The minimum direct gaps of 10 crystals that contain tellurium were computed with PySCF, using LDA, and are shown in the following table. Structural relaxation was done beforehand, with r2SCAN+D3(BJ). The mean atomic mass is given by the formula of each crystal and was not computed.

| crystal | minimum direct gap (eV) | mean atomic mass (u) |
|---|---|---|
| Bi2Te2Se (R3m) | 0.47 | 150.4 |
| Bi2Te2Se (Cm) | 0.35 | 150.4 |
| Bi2Te2Se (R-3m) | 0.21 | 150.4 |
| Bi4Sb2Te9 (C2/m) | 0.30 | 148.5 |
| Bi2TeSe2 (R-3m) | 0.56 | 140.7 |
| WTeSe (P-3m1) | 1.26 | 130.1 |
| WTeSe (P6_3mc) | 1.30 | 130.1 |
| WMoTe2Se2 (P-6m2) | 0.38 | 115.5 |
| MoTeS (P6_3mc) | 1.41 | 85.2 |
| WMoTeS3 (Cm) | 1.25 | 83.9 |

The largest minimum direct gap in the table belongs to MoTeS, at 1.41 eV. The smallest belongs to Bi2Te2Se (R-3m), at 0.21 eV. In most cases, the crystals with a higher mean atomic mass are those with a smaller minimum direct gap.

Compare Bi2Te2Se (R3m) with Bi4Sb2Te9. The mean atomic mass of Bi2Te2Se (R3m) is higher (150.4 u against 148.5 u), while its minimum direct gap is larger (0.47 eV against 0.30 eV), contrary to the tendency. Another such case is Bi2TeSe2 compared with WMoTe2Se2. The mean atomic mass of Bi2TeSe2, 140.7 u, is higher than the 115.5 u found for WMoTe2Se2, yet the minimum direct gap of Bi2TeSe2 (0.56 eV) is larger than that of WMoTe2Se2 (0.38 eV). The mean minimum direct gap is 0.38 eV for the 5 crystals that contain bismuth and 1.12 eV for all others.